For 6 crystals with the rock-salt structure we calculated the band gaps with r2SCAN+SOC, using VASP, and collected the results in the table below. The structures used here are not relaxed with the same method. They were relaxed earlier with PBE. Keep in mind that the mean atomic mass is fixed by the formula alone and is not a calculated result.

```
crystal  mean atomic mass (u)  band gap (eV)
CsF                     75.95          5.899
NbN                     53.46          0.000
RbF                     52.23          6.131
AgF                     63.43          0.000
HfN                     96.25          0.000
KF                      29.05          6.601
```

Across the table, a higher mean atomic mass tends to go with a smaller band gap. CsF and NbN go against this tendency. CsF has the higher mean atomic mass of the two (75.95 u against 53.46 u), yet its band gap (5.899 eV) is larger than that of NbN (0.000 eV). Take the series KF 6.601 eV, RbF 6.131 eV, CsF 5.899 eV. One element is replaced by the next one down its group each time, and each step lowers the band gap.